## Summary of work function, surface energy and band gap for films that contain strontium

This memo covers 8 films that contain strontium. Their work function, surface energy and band gap were calculated with the unnamed code using PBEsol, and the results are tabulated below.

| crystal | crystal structure | film | work function (eV) | surface energy (J/m²) | band gap (eV) |
|---|---|---|---|---|---|
| SrPt2Si(11-20) | P6_222 | 7.2 Å | 3.884 | 1.499 | 0.0 |
| Sr3P2(10-10) | P-3m1 | 13.2 Å | 3.521 | 1.089 | 0.0 |
| SrCu2O3(100) | Cmmm | 9.8 Å | 4.312 | 0.961 | 0.0 |
| SrAlGe(11-20) | P-6m2 | 10.7 Å | 3.787 | 0.914 | 0.0 |
| SrAg2(110) | Imma | 8.0 Å | 3.276 | 0.861 | 0.0 |
| Sr2N(11-20) | R-3m | 3.8 Å | 1.880 | 0.455 | 0.0 |
| SrZn2Ag(110) | P4/mmm | 12.1 Å | 3.018 | 0.434 | 0.0 |
| Sr3Zn4Sb4(110) | Immm | 13.1 Å | 3.074 | 0.377 | 0.0 |

Crystals whose work function is larger mostly show a higher surface energy as well. This does not hold for every pair. Sr3Zn4Sb4(110) has the larger work function (3.074 eV against 1.880 eV for Sr2N(11-20)), yet its surface energy is lower: 0.377 J/m² against 0.455 J/m². SrPt2Si(11-20) shows the highest surface energy in the table, at 1.499 J/m², whilst Sr3Zn4Sb4(110) shows the lowest, at 0.377 J/m².